**Comparing crystals of space group R3m by shear modulus, elastic constant C11 and density**

Here we look at 10 crystals of space group R3m. For each one, the table gives the shear modulus, elastic constant C11 and density as calculated with PET-OMAD-S using UPET 0.3.1.

\begin{tabular}{lrrr}
\hline
crystal & shear modulus (GPa) & C11 (GPa) & density (g/cm³) \\
\hline
AgPtRh3 & 97 & 405.97 & 14.2 \\
Hf3VC2N2 & 163 & 455.61 & 12.0 \\
Zr2HfNb2N5 & 140 & 427.82 & 9.2 \\
Tl3SbSe3 & 9 & 36.46 & 8.0 \\
AlGa4N5 & 102 & 348.23 & 5.6 \\
Si3Ge11 & 42 & 132.60 & 4.7 \\
Ge4SeS7 & 37 & 110.01 & 4.3 \\
RbBrO3 & 12 & 42.21 & 4.0 \\
MgSiGe & 34 & 120.10 & 3.5 \\
Mg4Te2SeS & 13 & 62.25 & 3.4 \\
\hline
\end{tabular}

The highest elastic constant C11 belongs to Hf3VC2N2, at 455.61 GPa. At the other end sits Tl3SbSe3, whose elastic constant C11 of 36.46 GPa is the lowest in the table. As a general pattern, the elastic constant C11 tends to be higher where the shear modulus is higher. Some crystals may not follow it. Not every pair follows it. Compare AlGa4N5 and AgPtRh3: the shear modulus of AlGa4N5 is 102 GPa, that of AgPtRh3 is 97 GPa, but for the elastic constant C11 we find 348.23 GPa for AlGa4N5 and 405.97 GPa for AgPtRh3, so the elastic constant C11 of AlGa4N5 is lower. The 3 crystals that contain nitrogen have a mean elastic constant C11 of 410.55 GPa. For the others, the mean is 129.94 GPa.